Data on crystals of space group F-43m: Fermi velocity, density, density of states near the Fermi level and volume per atom

The values in this table are calculated Fermi velocity, density, density of states near the Fermi level and volume per atom for 14 crystals of space group F-43m, obtained with r2SCAN as implemented in VASP.

```
crystal   mean Fermi velocity (×10⁵ m/s)  density (g/cm³)  DOS within 0.2 eV of the Fermi level (states/eV per atom)  volume per atom (Å³)
InCd2Ag                            13.53             8.63                                                      0.351                 21.53
LiMgPdSn                           10.17             6.33                                                      0.258                 16.82
AgAu2Sn                             9.89            13.47                                                      0.264                 19.12
Mg2CuGe                             9.44             4.53                                                      0.404                 16.95
NiCuAgSn                            8.91             9.60                                                      0.374                 15.08
Li2PtSb                             8.54             8.74                                                      0.292                 15.71
NiAg2Sn                             8.34             9.86                                                      0.405                 16.54
Li2PdSb                             8.18             6.32                                                      0.307                 15.90
Li2InRh                             7.92             6.24                                                      0.341                 15.42
InAuPdSn                            7.65            11.10                                                      0.510                 20.07
TaAlCuPt                            4.80            12.93                                                      0.450                 14.98
MnNiRhSi                            4.02             8.16                                                      0.695                 12.44
AlAgRhRu                            3.11             9.73                                                      1.104                 14.45
AlNiAgRu                            2.96             8.89                                                      0.984                 13.76
```

AlAgRhRu has the highest density of states near the Fermi level, 1.104 states/eV per atom, while LiMgPdSn has the lowest, 0.258 states/eV per atom. The density of states near the Fermi level and the Fermi velocity tend to move in opposite directions: a higher density of states near the Fermi level usually goes with a lower Fermi velocity. Mg2CuGe departs from this pattern relative to Li2PdSb. Its density of states near the Fermi level is higher, 0.404 states/eV per atom against 0.307 states/eV per atom, while its Fermi velocity is higher, 9.44 ×10⁵ m/s against 8.18 ×10⁵ m/s. The same holds for InCd2Ag and Li2PtSb: although the density of states near the Fermi level of InCd2Ag is higher, at 0.351 states/eV per atom against 0.292 states/eV per atom for Li2PtSb, the Fermi velocity of InCd2Ag is higher, at 13.53 ×10⁵ m/s against 8.54 ×10⁵ m/s. Averaged over the 3 crystals that contain aluminium, the density of states near the Fermi level is 0.846 states/eV per atom. For the rest it is 0.382 states/eV per atom.

These results do not establish that every listed crystal can be synthesized. Some are known only from calculations.